The net spin moments per atom of crystals of three elements

The table below lists the net spin moments per atom of 14 crystals of three elements, which we calculate with r2SCAN in GPAW. Before these calculations, the crystal structures are relaxed with PBEsol. The column for mean atomic mass comes from the formula alone and not from the calculations.

```
crystal          structure  mean atomic mass (u)  net moment per atom (μB)
Al3CoPt4              P3m1                115.02                       0.2
NaMnF4                Cmmm                 25.65                       0.7
FeCoB                 Ima2                 41.86                       1.2
CoNiCu                Imm2                 60.39                       0.9
TaNbFe6             P4/mmm                 76.12                       1.2
LaCrGe3           P6_3/mmc                 81.76                       0.3
AlNiF5                Immm                 25.81                       0.0
KCrF3     cubic perovskite                 29.62                       0.8
MnRuAs               P-62m                 76.98                       1.4
AlCuRu                Imma                 63.87                       0.3
CsCrCl3               C2/m                 58.25                       0.8
KFeSe2                C2/c                 63.22                       0.0
MnFeNi2              P-6m2                 57.04                       1.8
NbCrO4                Cmmm                 34.82                       0.5
```

For the crystals that contain manganese, 3 in number, the mean net spin moment per atom is 1.3 μB, while the remaining crystals average 0.6 μB. Across the table, the mean atomic mass gives no clear indication of the net spin moment per atom.